Calculated electron affinity and energy above the bulk for sheets that contain sulfur

For 14 sheets that contain sulfur, electron affinity and energy above the bulk were calculated with PBE+D3(BJ) in VASP 6.6.1. The table sums up what came out.

```
crystal             form  electron affinity (eV)  energy above the bulk (J/m²)
TaNbWS6         2 layers                   5.746                          0.60
SnS2            5 layers                   5.218                          0.34
Sb2Te2S     single layer                   4.227                          0.48
ZrSnS4          3 layers                   6.372                          0.38
GeSnS4      single layer                   5.494                          0.33
Zr2HfSnS8       2 layers                   5.615                          0.40
In3Se2S     single layer                   4.401                          0.30
PtSn2Se4S2  single layer                   4.666                          0.39
HfSn2SeS5       2 layers                   5.574                          0.35
HfSnS4          2 layers                   6.203                          0.36
SbAsTe2S    single layer                   4.005                          0.45
Zr2PtSnS8       2 layers                   5.245                          0.34
Cu2WS4          4 layers                   4.271                          0.40
ZrS2            5 layers                   5.422                          0.43
```

Knowing the energy above the bulk of a crystal here tells you little about its electron affinity. If we split the table, the 8 crystals that contain tin come to 5.548 eV on average for electron affinity, and the remaining ones to 4.679 eV.